# Computed Poisson's ratio and maximum zone-centre phonon frequency without LO shift for crystals of space group Cmmm that contain tantalum

For 10 crystals of space group Cmmm that contain tantalum, the Poisson's ratio and maximum zone-centre phonon frequency without LO shift were calculated with PET-OMAD-S using UPET and are given below. Mean atomic masses follow from the composition and are not outputs of the calculations.

| crystal | Poisson's ratio | max. phonon at Γ, no LO shift (cm⁻¹) | mean atomic mass (u) |
|---|---|---|---|
| TaW3 | 0.3344 | 204.1 | 183 |
| Ti2TaRu3 | 0.3193 | 310.3 | 97 |
| Ta3Nb | 0.4341 | 166.3 | 159 |
| TiTaAl6 | 0.1917 | 369.2 | 49 |
| Ta2NbW3 | 0.3675 | 208.7 | 168 |
| TiTa | 0.4419 | 187.0 | 114 |
| TaNbMo2 | 0.3694 | 229.5 | 116 |
| TaMo3 | 0.3459 | 248.2 | 117 |
| ZrTa | 0.4319 | 132.1 | 136 |
| TaSbO5 | 0.3149 | 1019.0 | 55 |

A higher maximum zone-centre phonon frequency without LO shift mostly goes with a lower Poisson's ratio. The trend does not hold for TiTa and ZrTa. Although the maximum zone-centre phonon frequency without LO shift of TiTa is higher (187.0 cm⁻¹ versus 132.1 cm⁻¹), its Poisson's ratio, 0.4419, is higher than that of ZrTa, 0.4319.